Minimum direct gaps of crystals that contain zinc

Values of minimum direct gaps were computed with PBEsol in Quantum ESPRESSO for 13 crystals that contain zinc. They are listed below. The mean atomic mass depends only on the formula and is therefore not a calculated result.

```
crystal                    minimum direct gap (eV)  mean atomic mass (u)
Mg5ZnO6 (P31m)                               2.936                 23.57
LiZnPO4 (I-4)                                5.123                 23.90
ZnSiN2 (Pna2_1)                              3.624                 30.37
RbZnF3 (cubic perovskite)                    5.163                 41.57
ZnCu2GeS4 (I-42m)                            0.420                 49.17
MgZn2CdS4 (R3m)                              1.574                 49.46
Mg3ZnSe4 (P4/mmm)                            0.742                 56.77
Zn5Se4S (R3m)                                1.276                 67.48
ZnCdSeS (Pmm2)                               0.886                 72.21
ZnCd2HgS4 (P-4m2)                            0.626                 77.38
ZnSnPb3S5 (I4mm)                             0.671                 96.60
Cs6ZnSnSe6 (Cm)                              1.496                103.96
MgZnHg2Te4 (Pmm2)                            0.300                125.16
```

- A higher mean atomic mass usually goes together with a smaller minimum direct gap in this table.
- The trend is broken by Cs6ZnSnSe6 and ZnCu2GeS4. With 103.96 u, Cs6ZnSnSe6 has a higher mean atomic mass than ZnCu2GeS4 with 49.17 u, but the minimum direct gap of Cs6ZnSnSe6 (1.496 eV) is larger than that of ZnCu2GeS4 (0.420 eV).
- The mean minimum direct gap is 0.909 eV for the 6 crystals that contain sulfur and 2.769 eV for all other crystals in the table.